Calculated maximum zone-centre phonon frequency without LO shift, formation energy and minimum direct gap of crystals that contain selenium

This table holds the maximum zone-centre phonon frequency without LO shift, formation energy and minimum direct gap of 13 crystals that contain selenium. All values were computed in the unnamed code at the PBEsol level.

| crystal | structure | max. phonon at Γ, no LO shift (cm⁻¹) | formation energy (eV/atom) | minimum direct gap (eV) |
|---|---|---|---|---|
| Sr5TeSe4 | I4/m | 170 | -1.997 | 2.3 |
| Mg4Se3S | P-6m2 | 285 | -1.246 | 2.2 |
| Mg4CdSe2S3 | R3m | 386 | -1.184 | 2.1 |
| Mg4Te3Se | P-4m2 | 290 | -0.911 | 2.1 |
| LiInSeS | I2_12_12_1 | 365 | -0.896 | 1.9 |
| Mg2Zn2CdSe5 | I-4m2 | 330 | -0.854 | 1.4 |
| K5AgSe3 | P-62m | 173 | -0.831 | 1.1 |
| Cd8Se3S5 | P3m1 | 290 | -0.609 | 0.6 |
| Cd4Se3S | P3m1 | 272 | -0.582 | 0.6 |
| Zn4TeSe3 | P3m1 | 234 | -0.577 | 0.5 |
| PbSe | rock salt | 52 | -0.541 | 0.2 |
| Pb6Te2Se3S | P3m1 | 195 | -0.477 | 0.3 |
| AlCu2BSe4 | I-4 | 548 | -0.353 | 1.4 |

The minimum direct gap ranges from 0.2 eV for PbSe up to 2.3 eV for Sr5TeSe4. In most cases a crystal whose minimum direct gap is larger than another's has a formation energy that is lower. This does not hold for AlCu2BSe4 against Cd8Se3S5. With 1.4 eV its minimum direct gap is larger than the 0.6 eV of Cd8Se3S5, but its formation energy is higher: -0.353 eV/atom compared with -0.609 eV/atom. Split by whether they contain magnesium, the crystals give mean minimum direct gaps of 2.0 eV (the 4 that do) and 1.0 eV (the rest).